Properties of crystals of space group Cm: longitudinal speed of sound, mean nearest-neighbour distance, Debye temperature and Poisson's ratio

Calculations with Stillinger-Weber in LAMMPS supplied the longitudinal speed of sound, mean nearest-neighbour distance, Debye temperature and Poisson's ratio shown below for 12 crystals of space group Cm.

| crystal | longitudinal speed of sound (km/s) | mean nearest-neighbour distance (Å) | elastic Debye temperature (K) | Poisson's ratio |
|---|---|---|---|---|
| Hg4Se3S | 3.18 | 2.585 | 174 | 0.3387 |
| Cd3Hg3Te3Se2S | 3.30 | 2.631 | 182 | 0.3177 |
| Zn2Cd3HgTe6 | 3.41 | 2.708 | 185 | 0.3164 |
| Zn2Cd3HgSe6 | 3.98 | 2.524 | 243 | 0.2879 |
| Zn3HgTe2Se2 | 4.00 | 2.550 | 227 | 0.3256 |
| Cd4TeSe2S | 4.02 | 2.601 | 248 | 0.2625 |
| Zn7Hg2Te6S3 | 4.16 | 2.523 | 233 | 0.3334 |
| ZnCd2Hg2S5 | 4.18 | 2.457 | 254 | 0.3096 |
| Zn2Cd3HgS6 | 4.66 | 2.419 | 294 | 0.2924 |
| Zn5CdTe2Se3S | 4.66 | 2.474 | 280 | 0.3071 |
| Cd6SeS5 | 4.75 | 2.532 | 316 | 0.2283 |
| Zn4Cd2Se3S3 | 4.92 | 2.419 | 312 | 0.2934 |

On the whole, the longitudinal speed of sound is higher where the Debye temperature is higher. One exception is Zn2Cd3HgSe6: its Debye temperature of 243 K is higher than the 227 K of Zn3HgTe2Se2, but its longitudinal speed of sound, 3.98 km/s, is lower than that of Zn3HgTe2Se2, 4.00 km/s. A mean longitudinal speed of sound of 3.86 km/s is found for the 8 crystals that contain mercury, and one of 4.59 km/s for the remainder.